## Computed maximum atomic spin moment and maximum gap near the Fermi level for tungsten vacancies

What we had here were 7 tungsten vacancies, and for each of them we calculated the maximum atomic spin moment and maximum gap near the Fermi level with PBEsol, using VASP.

```
crystal   crystal structure                                     defect  max. spin moment of an atom (μB)  max. gap near the Fermi level (eV)
Na2WO4               spinel                W vacancy, cell of 55 atoms                              1.21                               2.203
ZnCdW2O8                 P2  W vacancy (6-fold site), cell of 23 atoms                              0.98                               2.035
MgZnW2O8                 P2  W vacancy (site 2 of 2), cell of 23 atoms                              0.97                               2.271
Li2WSnO6                 R3                W vacancy, cell of 39 atoms                              0.69                               1.939
CsNbWO6                Imma                W vacancy, cell of 35 atoms                              0.61                               2.175
WMoSe4                    –         W vacancy, sheet, cell of 35 atoms                              0.17                               0.753
WTeSe                     –         W vacancy, sheet, cell of 35 atoms                              0.14                               0.521
```

There was a rough trend: a larger maximum atomic spin moment tended to come with a larger maximum gap near the Fermi level. One exception was the W vacancy in Na2WO4 against the W vacancy in MgZnW2O8. The W vacancy in Na2WO4 had the larger maximum atomic spin moment (1.21 μB against 0.97 μB), yet its maximum gap near the Fermi level was smaller, 2.203 eV against 2.271 eV. The largest maximum atomic spin moment in the table belonged to the W vacancy in Na2WO4 (1.21 μB), and the smallest maximum atomic spin moment belonged to the W vacancy in WTeSe (0.14 μB).